## Mean nearest-neighbour distance and surface energy of films with (110) faces

I ran MACE-MPA-0 calculations in MACE 0.3.16 for 7 films with (110) faces, and the table collects the resulting mean nearest-neighbour distance and surface energy.

| crystal | crystal structure | film | mean nearest-neighbour distance (Å) | surface energy (J/m²) |
|---|---|---|---|---|
| Co(110) | fcc | 9.8 Å | 2.41 | 2.621 |
| W6C5(110) | C2/m | 4.4 Å | 2.05 | 2.534 |
| FeCo(110) | CsCl type | 12.1 Å | 2.44 | 2.431 |
| WSi2(110) | I4/mmm | 9.1 Å | 2.54 | 2.013 |
| CoNi2Cu(110) | Pmm2 | 6.0 Å | 2.45 | 1.850 |
| InFeCo2(110) | Heusler | 6.2 Å | 2.55 | 1.582 |
| AgSe(110) | zinc blende | 4.2 Å | 2.51 | 0.190 |

On the whole, the mean nearest-neighbour distance goes down as the surface energy goes up: where the surface energy is higher, the mean nearest-neighbour distance is usually smaller. Co(110) goes against this. Its surface energy is higher than that of W6C5(110) (2.621 J/m² against 2.534 J/m²), yet its mean nearest-neighbour distance is larger (2.41 Å against 2.05 Å). The largest mean nearest-neighbour distance in the table belongs to InFeCo2(110) (2.55 Å), and the smallest to W6C5(110) (2.05 Å).